# Table of crystals of space group I4_1/amd with their elastic constant C12, elastic constant C13, longitudinal speed of sound and linear thermal expansion coefficient at 300 K

I calculated the elastic constant C12, elastic constant C13, longitudinal speed of sound and linear thermal expansion coefficient at 300 K for 9 crystals of space group I4_1/amd with PBEsol, using VASP, and put the results in the table below.

| crystal | C12 (GPa) | C13 (GPa) | longitudinal speed of sound (km/s) | linear thermal expansion at 300 K (×10⁻⁶/K) |
|---|---|---|---|---|
| ZrO2 | 108 | 143 | 6.98 | 1.2 |
| YTaO4 | 73 | 85 | 5.51 | 3.4 |
| MoB | 208 | 197 | 8.43 | 5.3 |
| WB | 247 | 244 | 6.44 | 5.4 |
| CrB | 199 | 162 | 10.05 | 5.5 |
| AuF | 22 | 24 | 1.96 | 7.3 |
| CaMoO4 | 34 | 47 | 5.53 | 7.9 |
| SrCu2O2 | 39 | 76 | 4.63 | 12.8 |
| SiSn2 | 40 | 42 | 4.22 | 16.5 |

The highest longitudinal speed of sound here belongs to CrB, at 10.05 km/s. The lowest longitudinal speed of sound belongs to AuF, at 1.96 km/s. Crystals with a higher elastic constant C13 mostly have a higher longitudinal speed of sound as well, though not in every case. A case that breaks the pattern is WB. Its elastic constant C13 is higher than that of CrB (244 GPa vs. 162 GPa), and still its longitudinal speed of sound is lower, 6.44 km/s against 10.05 km/s for CrB. Averaged over the 3 crystals that contain boron, the longitudinal speed of sound is 8.31 km/s, compared with 4.80 km/s for the others. Down one group of the periodic table, CrB 10.05 km/s, MoB 8.43 km/s, WB 6.44 km/s, the longitudinal speed of sound drops at each step.